**Maximum zone-centre phonon frequency without LO shift and density for a set of crystals that contain arsenic**

For 10 crystals that contain arsenic, the maximum zone-centre phonon frequency without LO shift and density were calculated with PET-OMAD-S+D3(BJ), using UPET 0.3.1. The values are collected below. The column for mean atomic mass is taken from the formula alone.

```
crystal                mean atomic mass (u)  max. phonon at Γ, no LO shift (cm⁻¹)  density (g/cm³)
GaB4As2N3 (Cm)                         30.5                               1306.22             3.95
AlBAsN (P-6m2)                         31.7                                949.61             3.57
CsAsF6 (R-3m)                          40.2                                675.24             3.87
Al3InAs2N2 (C2)                        46.7                                656.16             4.78
ScGaAs2 (P3m1)                         66.1                                308.13             4.51
GaInAsN (P3m1)                         68.4                                613.56             6.17
GaIn2AsP2 (Imm2)                       72.7                                363.77             5.09
RbZn2AsSe (I-4m2)                      74.0                                245.47             4.57
TiRhAs (half-Heusler)                  75.2                                260.12             7.81
In2AsP (R3m)                           83.9                                316.26             5.36
```

In most cases a crystal whose maximum zone-centre phonon frequency without LO shift is higher than another's has a mean atomic mass that is lower. This does not hold for GaIn2AsP2 against ScGaAs2. With 363.77 cm⁻¹ its maximum zone-centre phonon frequency without LO shift is higher than the 308.13 cm⁻¹ of ScGaAs2, but its mean atomic mass is higher: 72.7 u compared with 66.1 u.

The highest maximum zone-centre phonon frequency without LO shift in the set belongs to GaB4As2N3 at 1306.22 cm⁻¹, the lowest to RbZn2AsSe at 245.47 cm⁻¹. Taking only the 4 crystals that contain nitrogen, the mean maximum zone-centre phonon frequency without LO shift comes to 881.39 cm⁻¹, against 361.50 cm⁻¹ for the remaining ones.